# Computed density and volume per atom of crystals that contain tellurium

Listed here are 13 crystals that contain tellurium together with their density and volume per atom. The calculations used PET-OMAD-S as implemented in UPET. The mean atomic mass is not a calculated result. It follows from the formula.

```
crystal             density (g/cm³)  mean atomic mass (u)  volume per atom (Å³)
Cs2TeI6 (Fm-3m)               4.929                   128                 43.23
NaSbTe2 (P3m1)                4.361                   100                 38.07
SnBi2Te4 (Fmmm)               7.323                   150                 33.92
Hg3Te2S (P3m1)                7.827                   148                 31.44
Mg4Te3Se (P-4m2)              3.696                    70                 31.39
Pb2TeSe (P4/mmm)              8.284                   155                 31.12
BeHg4Te4Se (R3m)              7.535                   140                 30.87
ZnTe (wurtzite)               5.718                    96                 28.02
Pb6TeSe2S3 (C2/m)             8.069                   135                 27.87
Zn8Te4Se3S (I-4m2)            5.475                    81                 24.69
MgZnTe2 (R-3m)                5.893                    86                 24.29
Na2Mg2TeC (Pmm2)              2.711                    39                 23.91
In6TeO12 (R-3)                7.051                    53                 12.50
```

Pb2TeSe and Na2Mg2TeC mark the two ends of the range in density, with 8.284 g/cm³ and 2.711 g/cm³. Crystals with a higher mean atomic mass mostly have a higher density as well. Compare NaSbTe2 with In6TeO12. NaSbTe2 has the higher mean atomic mass, 100 u against 53 u, and still its density of 4.361 g/cm³ is lower than the 7.051 g/cm³ of In6TeO12. Although the atoms of NaSbTe2 are heavier than those of In6TeO12, each takes up 38.07 Å³ against 12.50 Å³. Since density is mean atomic mass divided by volume per atom, this larger volume makes NaSbTe2 the less dense crystal. For the 3 entries that contain magnesium, the mean density comes to 4.100 g/cm³, while the rest come to 6.657 g/cm³.